**Density of states near the Fermi level and density in crystals that contain niobium**

This table gives calculated values of the density of states near the Fermi level and density for 14 crystals that contain niobium. The calculations were carried out with PW91 in VASP 6.6.1.

```
crystal     structure  DOS within 0.2 eV of the Fermi level (states/eV per atom)  density (g/cm³)
Nb2Al        P6_3/mmc                                                       0.77            6.800
TiNbPb2O6      P4/mmm                                                       0.26            8.221
TaNbCN           P3m1                                                       0.41           11.318
Na2NbZnO4       P-6m2                                                       0.12            3.863
NbN           WC type                                                       0.12            7.959
NbMo        CsCl type                                                       0.59            9.238
NbMo             Cmmm                                                       0.64            9.251
TiNbSi2Ge2       F222                                                       0.30            6.134
NbAlW3N5         P3m1                                                       0.41           11.961
NbAl2Ru3        P-3m1                                                       0.46            8.595
Nb2Hg        P6_3/mmc                                                       0.64           11.270
Li2NbF6         P-31m                                                       1.09            3.591
TaNbSi           P3m1                                                       0.49            9.390
Nb2VSi5Ge        I4mm                                                       0.36            5.691
```

Knowing the density of states near the Fermi level of a crystal in this table does not allow a reliable guess at its density.

Volumes calculated with PW91 tend to be slightly larger than measured values, which makes the resulting densities slightly too low. Not all of these crystals are necessarily obtainable in practice, since calculations like these cannot show that, and some exist only on paper.